**Crystals of two elements and their calculated bulk modulus and mean nearest-neighbour distance**

For 10 crystals of two elements, the bulk modulus and mean nearest-neighbour distance given below were obtained from PBEsol calculations performed in VASP.

| crystal | structure | bulk modulus (GPa) | mean nearest-neighbour distance (Å) |
|---|---|---|---|
| KBr | CsCl type | 18.49 | 3.409 |
| AlPb | P4/mmm | 52.69 | 3.191 |
| LuAu2 | I4/mmm | 126.93 | 2.929 |
| Zn3Sn | Cu3Au type | 68.23 | 2.910 |
| Pt3Ge | Cu3Au type | 240.15 | 2.768 |
| TaRe2 | I4/mmm | 331.39 | 2.718 |
| Al2Co | Cmcm | 148.26 | 2.475 |
| NiSi | Pnma | 184.27 | 2.264 |
| Si7C | P3m1 | 101.21 | 2.179 |
| W6C5 | C2/m | 381.46 | 2.141 |

Across the table, bulk modulus and mean nearest-neighbour distance tend to run in opposite directions: crystals with a higher bulk modulus mostly have a smaller mean nearest-neighbour distance. Comparing Pt3Ge with Si7C gives a counterexample. The bulk modulus of Pt3Ge (240.15 GPa) exceeds that of Si7C (101.21 GPa), while the mean nearest-neighbour distance of Pt3Ge (2.768 Å) is larger than that of Si7C (2.179 Å). Another exception is found in TaRe2 relative to NiSi: the bulk modulus is higher for TaRe2 (331.39 GPa versus 184.27 GPa), whereas the mean nearest-neighbour distance is larger for TaRe2 (2.718 Å versus 2.264 Å). The bulk modulus ranges from 18.49 GPa for KBr to 381.46 GPa for W6C5.